Density, heat capacity at 300 K and minimum optical phonon frequency of crystals of the Cu3Au type

The table lists the density, heat capacity at 300 K and minimum optical phonon frequency of 13 crystals of the Cu3Au type, calculated with PET-OMAD-S in UPET.

```
crystal	density (g/cm³)	isobaric heat capacity at 300 K (J/(K·mol of atoms))	min. optical phonon at Γ (cm⁻¹)
LiGa3	5.66	25.9	90.97
YIn3	7.57	25.4	93.95
LaSn3	7.73	25.3	49.95
InCu3	9.30	25.0	114.26
InPd3	11.52	24.9	120.54
MgAg3	8.53	24.9	107.83
InPt3	18.28	24.8	107.81
ScIn3	7.35	24.8	89.85
AgPt3	18.87	24.5	122.75
LuAl3	5.92	24.2	151.89
TaIr3	21.50	24.2	135.78
TaRu3	14.07	24.0	133.09
VRh3	11.30	23.8	137.42
```

On the whole, the heat capacity at 300 K and the minimum optical phonon frequency move in opposite directions, with a higher heat capacity at 300 K mostly matching a lower minimum optical phonon frequency. InCu3 and ScIn3 run against this tendency. InCu3 has the higher heat capacity at 300 K of the two (25.0 J/(K·mol of atoms) against 24.8 J/(K·mol of atoms)), yet its minimum optical phonon frequency is higher (114.26 cm⁻¹ against 89.85 cm⁻¹). LiGa3 and LaSn3 likewise run against the tendency. With 25.9 J/(K·mol of atoms), LiGa3 has a higher heat capacity at 300 K than LaSn3, which has 25.3 J/(K·mol of atoms). Nevertheless, the minimum optical phonon frequency of LiGa3 is higher: 90.97 cm⁻¹ versus 49.95 cm⁻¹. Of all crystals listed, LiGa3 has the highest heat capacity at 300 K (25.9 J/(K·mol of atoms)), while VRh3 has the lowest heat capacity at 300 K (23.8 J/(K·mol of atoms)).